**Calculated change in volume per atom and distance to the site's neighbours of point defects in crystals that contain yttrium**

Here we look at 12 point defects in crystals that contain yttrium. For each of them the table gives the change in volume per atom and distance to the site's neighbours, calculated with PBEsol in VASP.

| crystal | crystal structure | defect | change in volume (%) | mean distance to neighbours (Å) |
|---|---|---|---|---|
| YGa3In2N6 | P3m1 | 16.7% C | 1.134 | 2.1317 |
| YGa4InN6 | Cm | 5.56% C | 0.488 | 2.1648 |
| LaYO3 | P-3m1 | 16.7% N | 1.292 | 2.2611 |
| YSc3AlN5 | Imm2 | 10% C | 0.851 | 2.2950 |
| YNi5 | P6/mmm | 6.67% Fe | 0.780 | 2.4043 |
| Y2CoAgBi2 | R3m | La-doped, cell of 24 atoms | 1.353 | 2.5415 |
| LiYCu4 | F-43m | Ag-doped, cell of 24 atoms | 1.978 | 2.5820 |
| YAgO2 | P6_3/mmc | Cl-doped, cell of 32 atoms | 1.820 | 2.7112 |
| YAl2 | cubic Laves | Ge-doped, cell of 24 atoms | -0.506 | 2.7930 |
| YCu | CsCl type | 12.5% La | 1.393 | 3.0538 |
| YZnPt | I4mm | 11.1% Cu | -0.494 | 3.1012 |
| YIr2 | cubic Laves | 12.5% Zr | -0.731 | 3.1052 |

If we compare the distance to the site's neighbours with the change in volume per atom, no clear pattern appears in this set of crystals. The mean distance to the site's neighbours is 2.1972 Å for the 3 crystals that contain nitrogen, and 2.7281 Å for those that do not. The distance to the site's neighbours ranges from 2.1317 Å for YGa3In2N6 with 16.7% C to 3.1052 Å for YIr2 with 12.5% Zr.